Each of the 10 crystals of space group P3m1 below appears with its minimum direct gap and effective hole mass. The values come from calculations with LDA (VWN) in FLEUR MaX-R8.1. We take the geometries from an earlier relaxation with PBE+D3(BJ).

| crystal | minimum direct gap (eV) | hole mass (mₑ) |
|---|---|---|
| Ga3InSeS3 | 0.876 | 0.3 |
| Zr2SeS3 | 0.932 | 0.3 |
| Ga4Te3S | 0.498 | 0.3 |
| ZrSnSe2S2 | 1.031 | 0.3 |
| SiSeS | 1.338 | 0.5 |
| Sn3SeS5 | 1.000 | 0.5 |
| PtSnS4 | 1.352 | 1.1 |
| Mo2TeSe3 | 1.122 | 1.2 |
| TiPBr | 1.138 | 1.6 |
| CaClF | 4.782 | 2.2 |

Ga4Te3S has the smallest minimum direct gap of the set and CaClF the largest, with 0.498 eV and 4.782 eV. A larger minimum direct gap usually goes with a larger effective hole mass, although the trend is not strict.

Compare SiSeS with Mo2TeSe3: the minimum direct gap of SiSeS, 1.338 eV, exceeds that of Mo2TeSe3, 1.122 eV, yet the effective hole mass of SiSeS, 0.5 mₑ, is smaller than the 1.2 mₑ of Mo2TeSe3. Of the crystals in the table, 7 contain sulfur. Their mean minimum direct gap is 1.004 eV, against 2.347 eV for the remainder.